A survey of crystals of space group Pmm2: computed density and minimum optical phonon frequency

Gathered in the table are 8 crystals of space group Pmm2, together with their density and minimum optical phonon frequency as calculated with UPET using PET-MAD-S 1.6. Mean atomic masses are included for reference and follow from the formulas rather than from any calculation.

| crystal | density (g/cm³) | min. optical phonon at Γ (cm⁻¹) | mean atomic mass (u) |
|---|---|---|---|
| W3MoSi7Ge | 9.37 | 128.6 | 76 |
| Zr2HfTiN4 | 8.43 | 158.6 | 58 |
| Si5Ge2Pb5 | 6.35 | 13.7 | 110 |
| Ti4V3MoN4 | 5.86 | 139.6 | 41 |
| CdGeCS | 5.31 | 95.6 | 57 |
| Y2ScNb | 5.04 | 70.8 | 79 |
| Mg2Zn2Te3Se | 4.55 | 49.8 | 80 |
| Sc2AlGaN4 | 4.26 | −213.7 | 30 |

Sc2AlGaN4 has the lowest minimum optical phonon frequency in the table, −213.7 cm⁻¹, whereas that of Zr2HfTiN4, 158.6 cm⁻¹, is the highest. The data suggest that the minimum optical phonon frequency is generally higher in crystals whose density is higher. One departure from the trend concerns Si5Ge2Pb5 and CdGeCS. Although the density of Si5Ge2Pb5 is higher, at 6.35 g/cm³ compared with 5.31 g/cm³, its minimum optical phonon frequency is lower, 13.7 cm⁻¹ against 95.6 cm⁻¹. Where the table reports a negative phonon frequency, this should be read as an imaginary frequency, which in turn shows that the crystal is not stable in the form considered.